Listed here are the mean nearest-neighbour distance and density of 13 crystals of space group Pnma, each value calculated with PBEsol in the unnamed code.

```
crystal	mean nearest-neighbour distance (Å)	density (g/cm³)
ZnGeO3	1.9200	6.623
GeF2	1.9551	4.014
LuTa3O9	1.9856	9.683
LuCrO3	2.0103	8.738
ScBiO3	2.1366	7.776
VCoSi	2.3098	6.545
SrH2	2.4471	3.480
Ni3Sn2	2.5097	9.367
LaSi	2.7999	5.600
ThGa	2.8379	10.151
CaAgSb	2.9297	6.229
ThPd	2.9495	11.936
Ca2Si	2.9978	2.254
```

In these data the density shows no clear dependence on the mean nearest-neighbour distance. A similar mean nearest-neighbour distance does not mean a similar density here: LaSi (2.7999 Å) and ThGa (2.8379 Å) have a density of 5.600 g/cm³ and 10.151 g/cm³. Of the crystals listed, Ca2Si has the largest mean nearest-neighbour distance (2.9978 Å) and ZnGeO3 the smallest mean nearest-neighbour distance (1.9200 Å).